### Crystals of space group I-42d that contain sulfur: lattice parameter c, elastic constant C11, elastic constant C44 and Debye temperature

Each of the 8 crystals of space group I-42d that contain sulfur in the table was calculated with r2SCAN in GPAW 26.7.0, and the columns give the lattice parameter c, elastic constant C11, elastic constant C44 and Debye temperature that came out.

| crystal | c (Å) | C11 (GPa) | C44 (GPa) | elastic Debye temperature (K) |
|---|---|---|---|---|
| SnS2 | 9.95 | 26.66 | 17.2 | 167 |
| GeS2 | 9.03 | 45.96 | 28.4 | 259 |
| TlAgS2 | 11.68 | 63.48 | 18.3 | 164 |
| InAgS2 | 11.32 | 70.94 | 18.8 | 197 |
| NaGaS2 | 9.10 | 83.00 | 23.9 | 245 |
| AgGaS2 | 10.43 | 90.33 | 21.9 | 244 |
| Ga2GeS | 11.35 | 99.47 | 48.4 | 340 |
| GaCuS2 | 10.55 | 116.63 | 52.6 | 370 |

Most crystals with a higher elastic constant C44 also show a higher Debye temperature, but this holds as a tendency rather than a rule. Compare TlAgS2 with SnS2. Although TlAgS2 has a higher elastic constant C44 (18.3 GPa versus 17.2 GPa), its Debye temperature is lower (164 K versus 167 K). Sorted from the highest Debye temperature to the lowest Debye temperature, the list starts with GaCuS2 at 370 K and ends with TlAgS2 at 164 K. The 4 crystals that contain gallium have a mean Debye temperature of 300 K, the others one of 197 K.